Calculated minimum direct gaps for crystals of space group P6_3/mmc that contain oxygen

For 13 crystals of space group P6_3/mmc that contain oxygen, the table gives the minimum direct gaps. These values come from calculations with r2SCAN, carried out in VASP 6.6.1. For the structures themselves we relied on a previous relaxation with PBEsol. The mean atomic mass is not a calculated result. It follows directly from the formula.

```
crystal     minimum direct gap (eV)  mean atomic mass (u)
Zn2In2O5                      1.315                  48.9
ScInO3                        2.995                  41.6
LuYO3                         3.687                  62.4
InAgO2                        1.538                  63.7
YScO3                         3.719                  36.4
BaGeO3                        4.424                  51.6
AlCuO2                        2.884                  30.6
CuScO2                        2.643                  35.1
YAlO3                         4.706                  32.8
Mg4Ga2O7                      3.393                  26.8
Zn2Ga2O5                      1.658                  38.9
Ba3Nb2PbO9                    3.176                  63.3
GaCuO2                        2.147                  41.3
```

No crystal in the table exceeds YAlO3 in minimum direct gap, which reaches 4.706 eV there, and none falls below Zn2In2O5, at 1.315 eV. Between the mean atomic mass and the minimum direct gap there is no clear relation in this table.

Among the crystals, 3 contain yttrium. Their mean minimum direct gap is 4.037 eV, whereas that of the others is 2.617 eV. InAgO2 and Ba3Nb2PbO9 have nearly the same mean atomic mass, 63.7 u and 63.3 u, yet their minimum direct gaps differ clearly: 1.538 eV against 3.176 eV.